**Point defects in crystals that contain cobalt: defect formation energy and density of states near the Fermi level**

For each of 20 point defects in crystals that contain cobalt, the table gives defect formation energy and density of states near the Fermi level. Values are results of PBE calculations carried out with CP2K 2026.2.

| crystal | crystal structure | defect | defect formation energy (eV) | DOS within 0.4 eV of the Fermi level (states/eV per atom) |
|---|---|---|---|---|
| TiCo2 | cubic Laves | Ti-on-Co antisite, cell of 24 atoms | 0.9 | 1.40 |
| CoAuAs2 | P-3m1 | As vacancy, cell of 35 atoms | 1.0 | 0.70 |
| TiCoSi | P-62m | O interstitial, cell of 28 atoms | −0.1 | 0.68 |
| HfCoNiSi2 | I-4m2 | Hf vacancy, cell of 24 atoms | 4.0 | 0.66 |
| ZrCo2Si2 | Fmmm | Co vacancy, −1% biaxial strain in the (110) plane, cell of 24 atoms | 1.3 | 0.58 |
| Co9S8 | Fm-3m | Co-on-S antisite (4-fold site), cell of 34 atoms | 3.4 | 0.53 |
| YCoIrSi2 | I-4m2 | H interstitial, cell of 26 atoms | 0.3 | 0.44 |
| CoAgAs4 | P2_1/c | Co vacancy, cell of 23 atoms | 1.6 | 0.44 |
| CoNiGe2 | Pmn2_1 | Co vacancy, cell of 31 atoms | 0.8 | 0.43 |
| Al8CoCuRu2 | P4/mmm | Ru vacancy (next to 8 Al and 2 Co), cell of 23 atoms | 2.4 | 0.41 |
| YGa5Co | P4/mmm | Y vacancy, cell of 27 atoms | 2.8 | 0.39 |
| Co3NiSi4 | R3 | Ni vacancy, cell of 31 atoms | 1.1 | 0.37 |
| CoSi2 | I4/mmm | Co interstitial, −1.2% biaxial strain in the (001) plane, cell of 25 atoms | 1.0 | 0.35 |
| Al2CoRu | Heusler | Al-on-Co antisite, cell of 32 atoms | 0.6 | 0.34 |
| CaAl9CoAu | P-6m2 | Co interstitial, cell of 25 atoms | 0.0 | 0.33 |
| CoNi3Si8 | I4/mmm | Ni-on-Si antisite, cell of 24 atoms | 0.2 | 0.31 |
| Co2NiSi6 | P-3m1 | Si vacancy (next to 3 Co, 1 Ni and 6 Si), cell of 35 atoms | 2.1 | 0.31 |
| CoAuSi4 | C2/m | Au vacancy, −0.8% biaxial strain in the (10-10) plane, cell of 23 atoms | 0.8 | 0.29 |
| CoCuSi4 | R-3m | Co interstitial, cell of 25 atoms | −0.3 | 0.28 |
| Co3NiSi8 | Pmmm | Co vacancy (site 2 of 2), cell of 23 atoms | 2.3 | 0.27 |

No clear relation between the density of states near the Fermi level and the defect formation energy is apparent in this table. The Ti-on-Co antisite in TiCo2 has the highest density of states near the Fermi level in this set (1.40 states/eV per atom). The lowest value is that of the Co vacancy in Co3NiSi8 (0.27 states/eV per atom). All defects are treated as neutral, with energies for atoms exchanged with the pure elements.